Films with (010) faces: calculated ionisation energy, mean nearest-neighbour distance and minimum direct gap

The table below lists the ionisation energy, mean nearest-neighbour distance and minimum direct gap of 8 films with (010) faces, as calculated with PBEsol in the unnamed code.

```
crystal            crystal structure    film  ionisation energy (eV)  mean nearest-neighbour distance (Å)  minimum direct gap (eV)
SrW2O6(010)                     C2/m   8.8 Å                    5.89                               1.9179                    1.695
Y2Hf2O7(010)                    C2/m   9.4 Å                    5.77                               1.9989                    3.721
HfO2(010)                       Pnma   8.2 Å                    7.06                               2.0737                    3.888
In4Te3O3(010)                     Cm   4.2 Å                    5.65                               2.3053                    1.475
Ga2In2BiP3(010)                   Cm   4.1 Å                    5.07                               2.4038                    1.540
AlIn2P3(010)                    Imm2  12.2 Å                    5.30                               2.4224                    1.540
Mg2Cd3Te3Se2(010)                 Cm   8.9 Å                    5.63                               2.6248                    1.829
Ge3SnTe2Se2(010)                  Cm  10.3 Å                    4.65                               2.6338                    0.613
```

- At 2.6338 Å, the mean nearest-neighbour distance of Ge3SnTe2Se2(010) is the largest in this set. That of SrW2O6(010), at 1.9179 Å, is the smallest.
- In general, crystals with a larger mean nearest-neighbour distance have a lower ionisation energy, although the relation is not strict.
- This does not hold for Mg2Cd3Te3Se2(010) and Ga2In2BiP3(010). The mean nearest-neighbour distance is 2.6248 Å for Mg2Cd3Te3Se2(010) and 2.4038 Å for Ga2In2BiP3(010), whereas the ionisation energy is 5.63 eV for Mg2Cd3Te3Se2(010) and 5.07 eV for Ga2In2BiP3(010), so that the ionisation energy of Mg2Cd3Te3Se2(010) is higher.